In this exercise we examine 11 point defects in crystals that contain sodium. The table reports their defect formation energy and maximum shift of a host atom, each calculated with PBEsol as implemented in VASP 6.6.1.

| crystal | crystal structure | defect | defect formation energy (eV) | max. shift of a host atom (Å) |
|---|---|---|---|---|
| NaMnO2 | P-1 | Na vacancy, cell of 31 atoms | 2.02 | 0.26 |
| Na2Ti2Sb2O | I4/mmm | Sb interstitial, cell of 36 atoms | 2.75 | 0.79 |
| NaCdSb | Pnma | Na vacancy, cell of 23 atoms | 1.35 | 0.10 |
| Na4MnSN2 | P4/mmm | S-on-N antisite, cell of 32 atoms | -0.93 | 0.79 |
| NaTi2O4 | spinel | N interstitial, cell of 29 atoms | 2.45 | 1.12 |
| Na5Cd2As3 | I4/mmm | Cd vacancy, cell of 29 atoms | 1.57 | 0.50 |
| Na2NbBiO6 | R3 | Na vacancy (site 1 of 2), cell of 29 atoms | 4.64 | 0.14 |
| NaS | P-62m | H interstitial, cell of 37 atoms | 0.39 | 0.63 |
| Na2SeO3 | P321 | Se vacancy, cell of 35 atoms | 7.68 | 1.08 |
| NaGaO2 | R-3m | H interstitial, cell of 29 atoms | 2.65 | 0.33 |
| Na2Li2TeSe | R3m | Na vacancy (next to 6 Li, 3 Se and 1 Te), cell of 23 atoms | 2.44 | 0.60 |

For these crystals, knowing the defect formation energy tells us little about the maximum shift of a host atom.